For 8 sheets that contain tellurium, the electron affinity, ionisation energy and minimum direct gap were calculated with r2SCAN+D4 using VASP, and the results are given below. Before these calculations, all structures had been relaxed with r2SCAN+D3(BJ).

\begin{tabular}{lrrrr}
\hline
crystal & form & electron affinity (eV) & ionisation energy (eV) & minimum direct gap (eV) \\
\hline
BiSbTe3 & 2 layers & 4.320 & 5.05 & 0.7 \\
BiSbTe2Se & 2 layers & 4.421 & 5.14 & 0.7 \\
BiSb5Te9 & single layer & 4.205 & 5.14 & 1.0 \\
In2Te5 & 2 layers & 3.977 & 5.16 & 1.4 \\
Sb4Te3Se3 & single layer & 4.459 & 5.24 & 1.1 \\
Bi2TeSe2 & single layer & 4.687 & 6.17 & 1.7 \\
InTeI & 2 layers & 4.150 & 6.35 & 2.2 \\
TeSeO6 & single layer & 6.376 & 9.60 & 3.4 \\
\hline
\end{tabular}

Where the ionisation energy is higher, the minimum direct gap is usually larger too. Against this tendency, Sb4Te3Se3 combines a higher ionisation energy than In2Te5 (5.24 eV against 5.16 eV) with a minimum direct gap that is smaller (1.1 eV against 1.4 eV). The 4 crystals that contain antimony have a mean minimum direct gap of 0.9 eV, the others a mean of 2.2 eV.